The bulk modulus and band gap of 10 crystals that contain fluorine were calculated with r2SCAN+rVV10 in the unnamed code and are tabulated below.

```
crystal                    bulk modulus (GPa)  band gap (eV)
ZnF2 (rutile)                             121            4.2
BeF2 (P3_121)                              28            9.5
RbCdF3 (cubic perovskite)                  69            3.9
RbMnF3 (cubic perovskite)                  76            2.3
TlF (Pbcm)                                 21            3.2
SrF2 (fluorite)                            77            7.5
KZnF3 (cubic perovskite)                   88            4.6
RbCaF3 (cubic perovskite)                  58            7.4
KCdF3 (cubic perovskite)                   69            3.8
CsPbF3 (cubic perovskite)                  49            3.0
```

The bulk modulus ranges from 21 GPa for TlF to 121 GPa for ZnF2. The bulk modulus of these crystals shows no clear dependence on their band gap.